The table below lists the mean nearest-neighbour distance and surface energy of 11 films with (11-20) faces, all calculated with PET-OMat-S in UPET.

| crystal | crystal structure | film | mean nearest-neighbour distance (Å) | surface energy (J/m²) |
|---|---|---|---|---|
| ZrHf3N4(11-20) | R-3m | 8.0 Å | 2.16 | 2.19 |
| AlInP2(11-20) | R3m | 8.0 Å | 2.40 | 0.67 |
| AlAg(11-20) | R-3m | 7.4 Å | 2.76 | 0.82 |
| TaNbC2(11-20) | R-3m | 4.7 Å | 2.18 | 2.97 |
| InBPN(11-20) | R3m | 8.5 Å | 1.77 | 0.91 |
| Ga2BiAs(11-20) | P3m1 | 6.5 Å | 2.55 | 0.29 |
| CoCuSn2(11-20) | P-3m1 | 4.0 Å | 2.52 | 0.96 |
| Cs2PtC2(11-20) | P-3m1 | 5.8 Å | 2.17 | 0.14 |
| Ti(11-20) | hcp | 5.9 Å | 2.79 | 1.83 |
| InAgS2(11-20) | P3m1 | 8.2 Å | 2.46 | 0.16 |
| CdNiSe2(11-20) | R3m | 8.2 Å | 2.38 | 0.25 |

The highest surface energy in the table belongs to TaNbC2(11-20) (2.97 J/m²), and the lowest to Cs2PtC2(11-20) (0.14 J/m²). The surface energies and mean nearest-neighbour distances listed here do not follow each other in any evident way.